**Effective electron masses of crystals that contain tin**

For 13 crystals that contain tin, the table gives effective electron masses. The values come from r2SCAN calculations that I run in GPAW. Before these calculations, PBEsol serves to relax the crystal structures. No calculation goes into the mean atomic mass. The formula fixes it.

<table>
<tr><th>crystal</th><th>structure</th><th>mean atomic mass (u)</th><th>electron mass (mₑ)</th></tr>
<tr><td>BaSnO3</td><td>cubic perovskite</td><td>61</td><td>0.195</td></tr>
<tr><td>SnO2</td><td>I4_1/amd</td><td>50</td><td>0.242</td></tr>
<tr><td>GeSnO4</td><td>I-4m2</td><td>43</td><td>0.246</td></tr>
<tr><td>MgZnGeSnO6</td><td>R3</td><td>38</td><td>0.283</td></tr>
<tr><td>TiSnPb2O6</td><td>Fm-3m</td><td>68</td><td>0.300</td></tr>
<tr><td>SiSnC2</td><td>R3m</td><td>43</td><td>0.312</td></tr>
<tr><td>SiSnC2</td><td>P6_3mc</td><td>43</td><td>0.350</td></tr>
<tr><td>ZrSnPb2O6</td><td>P4mm</td><td>72</td><td>0.350</td></tr>
<tr><td>SnTeO4</td><td>Cmmm</td><td>52</td><td>0.432</td></tr>
<tr><td>Rb2SnBr2Cl4</td><td>I4/mmm</td><td>66</td><td>0.443</td></tr>
<tr><td>Na2SnTeO6</td><td>R-3</td><td>39</td><td>0.484</td></tr>
<tr><td>TiSnPb2O6</td><td>P4mm</td><td>68</td><td>0.514</td></tr>
<tr><td>K2SnF6</td><td>P-3</td><td>35</td><td>0.716</td></tr>
</table>

The effective electron mass ranges from 0.195 mₑ for BaSnO3 up to 0.716 mₑ for K2SnF6. I see no clear relation between the effective electron mass and the mean atomic mass in this table.